Computed elastic constant C44 and elastic constant C33 for a set of crystals of space group P4/mmm

Using MACE-MPA-0 calculations run in MACE 0.3.16, the elastic constant C44 and elastic constant C33 were determined for 12 crystals of space group P4/mmm. The results are shown below.

| crystal | C44 (GPa) | C33 (GPa) |
|---|---|---|
| Cd2Sn2Te3Se | 14.5 | 76.15 |
| BaSrCuTeO2 | 26.2 | 82.03 |
| Ge3PbTeSe3 | 14.9 | 126.38 |
| AgPd2Sn | 38.9 | 134.19 |
| CoRuSn4 | 29.3 | 140.00 |
| TiPbSeO2 | 22.6 | 155.89 |
| Al3Cu2Pt | 77.4 | 223.56 |
| Mn6GePbC2 | 56.1 | 223.85 |
| TiCo2W | 112.6 | 261.42 |
| BaTiAl2O6 | 64.6 | 292.17 |
| LaTiAl2O6 | 96.4 | 323.58 |
| MoTeO6 | 63.7 | 471.05 |

On the whole, the elastic constant C33 follows the elastic constant C44, with crystals of higher elastic constant C44 mostly showing a higher elastic constant C33. The trend does not hold for every pair. For TiCo2W the elastic constant C44 is 112.6 GPa, higher than the 63.7 GPa of MoTeO6, but the elastic constant C33 of TiCo2W is 261.42 GPa, which is lower than the 471.05 GPa found for MoTeO6. Of the crystals listed, MoTeO6 has the highest elastic constant C33 (471.05 GPa), while the lowest elastic constant C33 belongs to Cd2Sn2Te3Se (76.15 GPa).